**Calculated formation energy and band gap of crystals of space group R3**

For this exercise we computed the formation energy and band gap of 11 crystals of space group R3 with r2SCAN, using GPAW 26.7.0, and collected the results in the following table. The mean atomic mass in the table is not a result of the calculations, since it follows directly from the chemical formula.

| crystal | mean atomic mass (u) | formation energy (eV/atom) | band gap (eV) |
|---|---|---|---|
| Cu3Au2PdSn6 | 117 | −0.134 | 0.0 |
| Cd3SeS2 | 80 | −0.795 | 1.3 |
| Na2TaNbSe6 | 79 | −0.893 | 0.9 |
| Al2Hg3S6 | 77 | −0.696 | 1.6 |
| Co3IrSi3Ge | 66 | −0.371 | 0.0 |
| Hf2InCuO6 | 63 | −2.653 | 1.4 |
| Co4Se5S3 | 61 | −0.293 | 0.0 |
| Ni3PtSi4 | 60 | −0.301 | 0.0 |
| Ge4P7N | 43 | 0.173 | 0.0 |
| Zn3Al2S6 | 40 | −1.124 | 3.2 |
| Al9Co4Ni2 | 40 | −0.458 | 0.0 |

As for the formation energy, the two ends of the range are marked by Ge4P7N with 0.173 eV/atom and by Hf2InCuO6 with −2.653 eV/atom. As a rule, though not without exceptions, the crystals whose band gap is larger are those whose formation energy is lower. Not every pair follows the trend. Compare Al2Hg3S6 and Na2TaNbSe6: the band gap is 1.6 eV for Al2Hg3S6 and 0.9 eV for Na2TaNbSe6, while the formation energy is −0.696 eV/atom and −0.893 eV/atom, so here the formation energy is higher for the crystal whose band gap is larger.

These results do not establish that every crystal listed can be made, and some of them exist only on paper.